### Change in volume per atom and distance to the site's neighbours for a set of point defects in crystals that contain carbon

Data: change in volume per atom and distance to the site's neighbours of 16 point defects in crystals that contain carbon, each value calculated in the unnamed plane-wave code with PBEsol.

| crystal | crystal structure | defect | change in volume (%) | mean distance to neighbours (Å) |
|---|---|---|---|---|
| Al6C3N2 | R-3m | Sn-doped, cell of 44 atoms | 1.439 | 2.1181 |
| HfTi3CN3 | R3m | Nb-doped, +4.5% biaxial strain in the (0001) plane, cell of 32 atoms | 0.348 | 2.2176 |
| Cr23C6 | Fm-3m | V-doped, cell of 29 atoms | 0.431 | 2.5381 |
| Zr3C2 | R-3c | 6.25% N | -0.400 | 2.2955 |
| Sc2C | CdI2 type | N-doped, cell of 27 atoms | -1.344 | 2.2309 |
| Zr2CN | R-3m | Se-doped, cell of 28 atoms | 4.403 | 2.5294 |
| ThAl4C4 | I4/m | Hg-doped, cell of 27 atoms | 2.336 | 2.2948 |
| Ta2W2CN3 | P3m1 | O-doped, cell of 32 atoms | 0.669 | 2.2498 |
| Ta2VC3 | Immm | Ti-doped, cell of 30 atoms | -0.701 | 2.1639 |
| GeSn3C2 | P3m1 | 12.5% N | 0.885 | 2.2652 |
| Zr3HfC4 | Cmmm | Mo-doped, −2.4% biaxial strain in the (110) plane, cell of 32 atoms | -0.778 | 2.2400 |
| TiAl2W3C2 | P3m1 | Ta-doped, cell of 32 atoms | 0.439 | 2.1408 |
| TiTaCN | R3m | Nb-doped, cell of 28 atoms | 0.012 | 2.2042 |
| SiC | R3m | 12.5% Cu | 0.781 | 1.9601 |
| HfC | rock salt | 6.25% F | 0.643 | 2.4293 |
| Ti6CN5 | C2/m | P-doped, cell of 24 atoms | 4.872 | 2.2895 |

The change in volume per atom ranges from -1.344 % for N-doped Sc2C to 4.872 % for P-doped Ti6CN5. In this table, the distance to the site's neighbours and the change in volume per atom show no clear relation.

Averaged over the 6 crystals that contain nitrogen, the change in volume per atom is 1.957 %. Averaged over the others, it is 0.229 %. Compare V-doped Cr23C6 and Se-doped Zr2CN: distance to the site's neighbours 2.5381 Å and 2.5294 Å, change in volume per atom 0.431 % and 4.403 %. The first pair is close, the second is not.